### Crystals of three elements and their volume per atom and formation energy

We used VASP with PBE to calculate the volume per atom and formation energy of 7 crystals of three elements. The table shows the values. The mean atomic mass is not a calculated result. It follows from the formula.

```
crystal            volume per atom (Å³)  formation energy (eV/atom)  mean atomic mass (u)
Ba4BiSb (Cmmm)                    45.48                      -0.816                146.68
TmIn7Co2 (I4/mmm)                 21.77                      -0.114                109.05
YMgTl (P-62m)                     25.72                      -0.353                105.86
Ba7V6Al7 (P-3m1)                  27.57                       0.255                 72.79
Nd3Fe3Si8 (Immm)                  16.41                      -0.443                 58.92
HfNbO4 (Pmmn)                     11.01                      -2.916                 55.90
LiScC2 (P4/nmm)                   10.87                      -0.351                 18.98
```

The volume per atom is largest for Ba4BiSb and smallest for LiScC2. Where the volume per atom is larger, the mean atomic mass is usually higher too. Ba7V6Al7 and TmIn7Co2 go against this tendency. The volume per atom of Ba7V6Al7 is larger (27.57 Å³ against 21.77 Å³), yet its mean atomic mass is lower (72.79 u against 109.05 u).